# Crystals of space group Cm: band gap, effective hole mass and formation energy

For 15 crystals of space group Cm, we calculated the band gap, effective hole mass and formation energy with PBEsol in Quantum ESPRESSO 7.5, and the results are listed in the table. Band gaps calculated with PBEsol are usually smaller than measured ones.

| crystal | band gap (eV) | hole mass (mₑ) | formation energy (eV/atom) |
|---|---|---|---|
| Ga5As2P3 | 1.188 | 0.2 | -0.3637 |
| In5BP6 | 0.569 | 0.2 | -0.1232 |
| Al2GaAs2P | 1.304 | 0.2 | -0.4335 |
| YSc4AlGaN7 | 0.307 | 0.4 | -1.5963 |
| MgZnCd2S4 | 1.599 | 0.5 | -0.8577 |
| B2PN | 1.033 | 0.5 | -0.3874 |
| Bi4Te3S3 | 0.478 | 0.5 | -0.2708 |
| Cd3PbTe2Se2 | 0.782 | 0.5 | -0.3768 |
| Cd2PbTe2Se | 0.787 | 0.6 | -0.3263 |
| Sc2AlGa3N6 | 2.372 | 0.7 | -1.0585 |
| Al2Se2S | 1.213 | 0.8 | -0.8732 |
| Mg2Al3GaO8 | 3.386 | 1.2 | -2.6668 |
| YScAl4N6 | 2.555 | 1.5 | -1.5588 |
| YSc3B2N6 | 2.064 | 1.5 | -1.3381 |
| Sc2SiSnO7 | 3.964 | 2.1 | -2.8487 |

If we split the table, the 5 crystals that contain scandium average 1.2 mₑ in effective hole mass, and the rest average 0.5 mₑ. On the whole, effective hole mass and band gap move in the same direction here. Crystals with a larger effective hole mass mostly show a larger band gap. The tendency does not hold everywhere. Take Bi4Te3S3 and Ga5As2P3: Bi4Te3S3 has the larger effective hole mass, 0.5 mₑ against 0.2 mₑ, but its band gap of 0.478 eV is smaller than the 1.188 eV of Ga5As2P3.